# Calculated distance to the site's neighbours and change in volume per atom for point defects in crystals that contain titanium

Each of the 11 point defects in crystals that contain titanium in the table has its distance to the site's neighbours and change in volume per atom listed, as calculated with EAM in LAMMPS.

| crystal | crystal structure | defect | mean distance to neighbours (Å) | change in volume (%) |
|---|---|---|---|---|
| Mg7Ti | P-6m2 | Ag-doped, cell of 24 atoms | 3.0859 | -1.24 |
| Ti | hcp | Pd-doped, cell of 36 atoms | 2.9215 | -0.32 |
| Ti2Pd3 | Cmcm | 8.33% Ag | 2.8763 | 0.73 |
| TiPt | Pmma | Ag-doped, cell of 32 atoms | 2.8664 | 0.42 |
| TiPt3 | P6_3/mmc | 2.78% Au | 2.8244 | 0.32 |
| TiMo2 | Fmmm | 12.5% Zr | 2.8226 | 0.74 |
| TiPt8 | I4/mmm | 6.25% Au | 2.7976 | 0.72 |
| TiW7 | Cmmm | 3.57% Ta | 2.7454 | 0.36 |
| TiNi | P2_1/m | 8.33% Ag, −1.5% biaxial strain in the (010) plane | 2.7360 | 1.79 |
| Ti3Ni4 | R-3 | 6.25% Pt | 2.6914 | 0.56 |
| TiFe2 | P6_3/mmc | 4.17% Mo | 2.4861 | 1.22 |

In most pairs, the crystal with the larger change in volume per atom has the smaller distance to the site's neighbours. An exception appears with Ti2Pd3 with 8.33% Ag (change in volume per atom 0.73 %, distance to the site's neighbours 2.8763 Å) and TiW7 with 3.57% Ta (change in volume per atom 0.36 %, distance to the site's neighbours 2.7454 Å): the crystal with the larger change in volume per atom, Ti2Pd3 with 8.33% Ag, has the larger distance to the site's neighbours. Likewise, TiMo2 with 12.5% Zr has a larger change in volume per atom than Ti3Ni4 with 6.25% Pt (0.74 % and 0.56 %), but the distance to the site's neighbours of TiMo2 with 12.5% Zr is larger, at 2.8226 Å for TiMo2 with 12.5% Zr against 2.6914 Å for Ti3Ni4 with 6.25% Pt. The change in volume per atom ranges from -1.24 % for Ag-doped Mg7Ti up to 1.79 % for TiNi with 8.33% Ag.